Computed density and volume per atom of selected crystals of space group Fd-3m

Listed here are the density and volume per atom of 9 crystals of space group Fd-3m, as obtained from PBE calculations run in VASP 6.6.1.

| crystal | density (g/cm³) | volume per atom (Å³) |
|---|---|---|
| Ta | 15.9 | 18.9 |
| TeF | 6.6 | 18.5 |
| TlB | 9.0 | 19.9 |
| MnN | 6.6 | 8.7 |
| B3N | 2.1 | 9.2 |
| BaY | 4.3 | 43.5 |
| GaMo | 8.9 | 15.4 |
| BeSn | 5.5 | 19.1 |
| YHf | 8.5 | 26.3 |

We see no clear connection between the volume per atom and the density of these crystals. We compute the density as the mean atomic mass divided by the volume per atom. The units are u for the mass and Å³ for the volume, and the factor 1.6605 turns the result into g/cm³. Compare Ta and BeSn. Their volume per atom is close (18.9 Å³ against 19.1 Å³), their density is not (15.9 g/cm³ against 5.5 g/cm³).